This section collects surface energy and net spin moment per atom for 11 films with (110) faces that contain silver. The values are results of PBEsol calculations carried out with VASP 6.6.1.

| crystal | crystal structure | film | surface energy (J/m²) | net moment per atom (μB) |
|---|---|---|---|---|
| Al2CoAg(110) | P4/mmm | 6.1 Å | 1.66 | 0.087 |
| NiAg(110) | CsCl type | 8.5 Å | 1.44 | 0.185 |
| CoAg2Sn(110) | F-43m | 9.0 Å | 0.99 | 0.252 |
| TiAg2Au(110) | P4/mmm | 9.5 Å | 1.15 | 0.303 |
| Ti2ZnAg(110) | P4/mmm | 8.0 Å | 1.74 | 0.408 |
| CoCuAg2(110) | P4mm | 3.8 Å | 1.40 | 0.420 |
| PrScZnAg(110) | P4mm | 4.7 Å | 1.10 | 0.596 |
| CoAg(110) | P4/nmm | 7.7 Å | 1.54 | 0.852 |
| Co2AgIr(110) | Pmmm | 6.4 Å | 1.94 | 1.030 |
| Co2Ag(110) | I4/mmm | 5.7 Å | 1.88 | 1.189 |
| GdAg(110) | CsCl type | 7.7 Å | 1.03 | 3.628 |

Comparing the surface energy with the net spin moment per atom across the table reveals no consistent pattern. Among these crystals, GdAg(110) has the largest net spin moment per atom (3.628 μB), while Al2CoAg(110) has the smallest (0.087 μB).